The following table contains calculated mean nearest-neighbour distance and surface energy for 12 films that contain tin. The calculations were done with SevenNet-0 in SevenNet 0.13.0.

| crystal | crystal structure | film | mean nearest-neighbour distance (Å) | surface energy (J/m²) |
|---|---|---|---|---|
| Fe3Sn(110) | Fm-3m | 6.3 Å | 2.5485 | 1.345 |
| SnO2(001) | I4_1/amd | 15.6 Å | 2.0894 | 1.286 |
| Ge2SnO6(001) | C2/c | 5.3 Å | 1.7955 | 1.087 |
| In2SiSnO7(010) | Cm | 13.3 Å | 1.8521 | 0.913 |
| Cd2SnO4(010) | Pbam | 10.0 Å | 2.1289 | 0.726 |
| LaSn2(100) | Cmmm | 4.5 Å | 3.1444 | 0.720 |
| TiSnO4(100) | I-4m2 | 5.7 Å | 1.9411 | 0.608 |
| ZnSnO3(001) | C2/m | 12.0 Å | 1.9748 | 0.555 |
| Zn2GeSnAs4(100) | I-4 | 11.5 Å | 2.4923 | 0.534 |
| Zr2SiSnO8(100) | I-4m2 | 6.8 Å | 1.8604 | 0.506 |
| TiSnS4(110) | Imma | 5.1 Å | 2.3610 | 0.229 |
| Sn2TeSe(11-20) | R-3m | 4.3 Å | 2.8327 | 0.124 |

Within this set, the surface energy and the mean nearest-neighbour distance vary without any evident connection.